# Crystals that contain tungsten: mean nearest-neighbour distance, formation energy and density

We ran PBE calculations in VASP 6.6.1 for 12 crystals that contain tungsten, and the table gives their mean nearest-neighbour distance, formation energy and density. The mean atomic mass is fixed by the chemical formula rather than computed.

| crystal | mean nearest-neighbour distance (Å) | formation energy (eV/atom) | mean atomic mass (u) | density (g/cm³) |
|---|---|---|---|---|
| TiW4 (R-3m) | 2.731 | −0.10 | 156.6 | 16.21 |
| Nb3W4 (Cm) | 2.759 | −0.06 | 144.9 | 14.30 |
| Ti2W3 (Fmmm) | 2.736 | 0.01 | 129.5 | 13.07 |
| TiV2WGe8 (C222) | 2.593 | −0.12 | 76.2 | 8.20 |
| W2Mo2Si7Ge (P4mm) | 2.610 | −0.36 | 69.1 | 8.28 |
| Nb2WCN2 (Imm2) | 2.208 | −0.76 | 68.3 | 10.46 |
| AlWMo2N4 (Cm) | 1.940 | −0.39 | 57.3 | 7.60 |
| NbW2O8 (Amm2) | 1.914 | −2.28 | 53.5 | 7.44 |
| CoNi2WSi8 (P4mm) | 2.339 | −0.26 | 48.7 | 5.86 |
| Y6WO12 (R-3) | 2.107 | −3.37 | 47.9 | 5.78 |
| W2SO9 (P4/mmm) | 1.829 | −1.31 | 45.3 | 5.76 |
| WSi2GeO8 (P3) | 1.665 | −1.99 | 36.7 | 3.29 |

- The mean nearest-neighbour distance and the formation energy tend to rise together: a larger mean nearest-neighbour distance usually comes with a higher formation energy.
- The tendency does not hold for Y6WO12 and W2SO9. The mean nearest-neighbour distance of Y6WO12 is larger, at 2.107 Å against 1.829 Å, but its formation energy is lower: −3.37 eV/atom against −1.31 eV/atom.
- Of all entries, Ti2W3 has the highest formation energy (0.01 eV/atom) and Y6WO12 the lowest formation energy (−3.37 eV/atom).
- With a mean nearest-neighbour distance of 1.940 Å for AlWMo2N4 and 1.914 Å for NbW2O8, the two are close in mean nearest-neighbour distance. Their formation energies, −0.39 eV/atom and −2.28 eV/atom, are clearly apart.
- Of the crystals in the table, 4 contain oxygen. Their mean formation energy is −2.24 eV/atom, and that of the others is −0.26 eV/atom.